### Table: electron affinity and minimum direct gap of films that contain oxygen

This table holds the calculated electron affinity and minimum direct gap of 10 films that contain oxygen. The calculations were done in the unnamed plane-wave code at the r2SCAN level.

```
crystal,crystal structure,film,electron affinity (eV),minimum direct gap (eV)
InCuO2(11-20),R-3m,5.0 Å,4.0,0.56
CuBiTeO(100),P4/nmm,10.0 Å,3.8,0.16
AlGaO3(010),Cc,8.4 Å,3.7,3.78
TaInO4(001),P2/c,7.8 Å,3.6,3.23
NaCoO2(11-20),R-3m,10.1 Å,3.1,0.54
ThGeO4(001),I4_1/a,8.6 Å,2.5,4.52
ZrHfO4(001),P-42_1m,12.9 Å,1.8,4.17
Li2HIO(001),Pnma,6.5 Å,1.7,4.54
Ba2Sr2P2O(100),I4/mmm,4.8 Å,1.4,1.03
KClO3(010),P2_1/m,11.2 Å,1.3,5.67
```

Of all crystals here, CuBiTeO(100) comes out with the smallest minimum direct gap, 0.16 eV. At the other end is KClO3(010), with 5.67 eV. Crystals with a larger electron affinity mostly have a smaller minimum direct gap. This does not hold for ThGeO4(001) and Ba2Sr2P2O(100). The electron affinity of ThGeO4(001) is larger (2.5 eV against 1.4 eV), but its minimum direct gap of 4.52 eV is larger than the 1.03 eV of Ba2Sr2P2O(100).